# Table of maximum zone-centre phonon frequency without LO shift, minimum direct gap and Poisson's ratio for crystals of space group P2_1/c

The table lists the maximum zone-centre phonon frequency without LO shift, minimum direct gap and Poisson's ratio of 14 crystals of space group P2_1/c, calculated with PBEsol in the unnamed plane-wave code. The column for mean atomic mass is derived from the formula alone.

```
crystal    max. phonon at Γ, no LO shift (cm⁻¹)  minimum direct gap (eV)  mean atomic mass (u)  Poisson's ratio
ZrO2                                      736.5                    3.643                    41            0.286
Ca2GeO4                                   786.8                    3.994                    31            0.297
MgSc2GeO6                                 690.7                    4.445                    28            0.277
HgP4                                      460.8                    0.436                    65            0.308
ZrGeO4                                    774.1                    2.560                    38            0.285
TiO2                                      779.1                    2.313                    27            0.279
ZrHfO4                                    777.6                    3.707                    56            0.302
BeCuN                                     956.3                    0.960                    29            0.356
BeAgN                                     937.7                    1.302                    44            0.347
GeSnO4                                    699.3                    1.001                    43            0.282
HfO2                                      755.9                    4.046                    70            0.281
ScTaPb2O6                                 798.4                    2.564                    74            0.323
IrSnSe                                    273.1                    0.865                   130            0.260
RbSeCF3                                  1037.0                    3.681                    39            0.312
```

The maximum zone-centre phonon frequency without LO shift tends to be higher where the Poisson's ratio is higher. Compare HgP4 and TiO2: the Poisson's ratio is 0.308 against 0.279, the maximum zone-centre phonon frequency without LO shift 460.8 cm⁻¹ against 779.1 cm⁻¹, so HgP4 combines a higher Poisson's ratio with a maximum zone-centre phonon frequency without LO shift that is lower.